### Net spin moment per atom and work function across films that contain nickel

This page collects the calculated net spin moment per atom and work function of 9 films that contain nickel, obtained with PBE in VASP.

| crystal | crystal structure | film | net moment per atom (μB) | work function (eV) |
|---|---|---|---|---|
| Ni4Pd(10-11) | R-3m | 6.7 Å | 0.6 | 4.76 |
| Fe5Ni(100) | Cmmm | 4.0 Å | 2.4 | 4.66 |
| MnAl2Ni(110) | P4/mmm | 9.9 Å | 0.6 | 4.65 |
| Fe3Ni2(100) | C2/m | 11.6 Å | 1.9 | 4.59 |
| SrCoNiAs2(100) | I-4m2 | 4.0 Å | 0.2 | 4.50 |
| Fe2CoNiB2(110) | Fmm2 | 7.2 Å | 0.9 | 4.47 |
| MnNi2Sn(110) | Heusler | 4.3 Å | 1.1 | 4.32 |
| FeNi(11-20) | WC type | 8.8 Å | 1.7 | 4.27 |
| InNi2(001) | – | 7 Å, Ni at the surface | 0.2 | 4.05 |

Ni4Pd(10-11) has the largest work function in the table, 4.76 eV, and InNi2(001) the smallest work function, 4.05 eV. The work function says little about the net spin moment per atom in this set of crystals. The work function of Fe5Ni(100) and of MnAl2Ni(110) is almost equal, 4.66 eV and 4.65 eV, yet the net spin moment per atom differs clearly, 2.4 μB against 0.6 μB.